Listed below are density and mean nearest-neighbour distance of 13 crystals that contain bismuth. Every value was calculated with PBE using GPAW. These calculations say nothing about whether each crystal can be made, and a few exist only on paper.

```
crystal              structure  density (g/cm³)  mean nearest-neighbour distance (Å)
K6BiSbS8                    Cm            2.763                                2.721
BiCl2F                  P4/mmm            3.700                                2.494
Ca2NbBiO6               P4/mmm            5.260                                2.221
Ga6BiSbAs4              Pmn2_1            5.489                                2.554
CuBiTe2                   P3m1            6.514                                2.735
FeBiTe3       cubic perovskite            7.857                                2.790
GaPd3BiS2                 R-3m            8.091                                2.538
NbBiTe2                  P-3m1            8.235                                2.995
Li2AuBi                  F-43m            8.855                                2.946
SnBi                 CsCl type            9.183                                3.376
GaPb6Bi                   R-3m           10.343                                3.375
LaPtBi            half-Heusler           10.646                                3.019
In3Au7Sn2Bi3              P3m1           11.335                                2.898
```

As a rule, a larger mean nearest-neighbour distance goes with a higher density in this table. Against the trend, the density of SnBi (9.183 g/cm³) is lower than that of In3Au7Sn2Bi3 (11.335 g/cm³), even though the mean nearest-neighbour distance of SnBi is larger, 3.376 Å against 2.898 Å. The mean nearest-neighbour distance hardly separates K6BiSbS8 (2.721 Å) from CuBiTe2 (2.735 Å). Their density, however, does: 2.763 g/cm³ for K6BiSbS8 and 6.514 g/cm³ for CuBiTe2.